# Mean nearest-neighbour distance, maximum zone-centre phonon frequency without LO shift and minimum optical phonon frequency across crystals of space group Amm2

We calculate the mean nearest-neighbour distance, maximum zone-centre phonon frequency without LO shift and minimum optical phonon frequency of 10 crystals of space group Amm2 with SevenNet-l3i5 in SevenNet 0.13.0 and collect the values in the table below.

```
crystal     mean nearest-neighbour distance (Å)  max. phonon at Γ, no LO shift (cm⁻¹)  min. optical phonon at Γ (cm⁻¹)
Hf2SnPbO6                                 2.092                                 682.4                             -104
Zr2HfPb3O9                                2.120                                 718.9                              -64
Cu5AgPb2                                  2.642                                 191.2                               48
Cr3Fe3Sn2                                 2.480                                 280.4                               48
TaVSi4                                    2.493                                 454.0                               75
Fe2WB3                                    1.983                                 707.6                              109
Co3Rh3W2                                  2.558                                 240.2                              -38
Nb2WCN2                                   2.206                                 593.4                               90
ZrSn2Pb3O9                                2.134                                 711.9                              -48
K2NbSbO6                                  2.147                                 751.4                              111
```

The table shows a tendency for the mean nearest-neighbour distance to decrease as the maximum zone-centre phonon frequency without LO shift increases. K2NbSbO6 breaks the pattern relative to Hf2SnPbO6. Its maximum zone-centre phonon frequency without LO shift is higher (751.4 cm⁻¹ against 682.4 cm⁻¹), and still its mean nearest-neighbour distance is larger (2.147 Å against 2.092 Å). A further counterexample comes from Zr2HfPb3O9 and Fe2WB3. The maximum zone-centre phonon frequency without LO shift of Zr2HfPb3O9 (718.9 cm⁻¹) exceeds that of Fe2WB3 (707.6 cm⁻¹), yet Zr2HfPb3O9 has a mean nearest-neighbour distance of 2.120 Å, which is larger than the 1.983 Å of Fe2WB3.

A negative entry in the phonon table marks an imaginary frequency. Such a mode shows that the structure is not stable in this form.